# Table: distance to the site's neighbours and change in volume per atom for lead-doped crystals

For 10 lead-doped crystals I calculated the distance to the site's neighbours and change in volume per atom with PET-OMat-S, using UPET, and the following table sets out the results.

```
crystal    crystal structure                                                               defect  mean distance to neighbours (Å)  change in volume (%)
GaInSb2                 P3m1                                           Pb-doped, cell of 36 atoms                           2.9441                   0.9
Li2HfWO6                  R3                                           Pb-doped, cell of 40 atoms                           2.3776                   5.4
InP                    I-4m2  Pb-doped, −0.5% biaxial strain in the (001) plane, cell of 32 atoms                           2.6639                   0.7
CrAgSe2                  R3m   Pb-doped, +1% biaxial strain in the (0001) plane, cell of 28 atoms                           2.9731                   3.2
PdSe2                   Pa-3                                           Pb-doped, cell of 24 atoms                           2.9989                   6.0
GaP              zinc blende                                           Pb-doped, cell of 32 atoms                           2.6171                   2.4
GaAs                wurtzite                                           Pb-doped, cell of 36 atoms                           2.7363                   2.3
Cu                       fcc                                           Pb-doped, cell of 27 atoms                           2.6770                   4.8
ScAl2InO6                 R3                                           Pb-doped, cell of 40 atoms                           2.2883                   6.5
GaInS3                   R3c                                           Pb-doped, cell of 30 atoms                           2.8160                   2.0
```

Of the crystals in the table, Pb-doped ScAl2InO6 has the largest change in volume per atom (6.5 %) and Pb-doped InP the smallest (0.7 %). A plot of distance to the site's neighbours against change in volume per atom for these crystals would show no clear trend.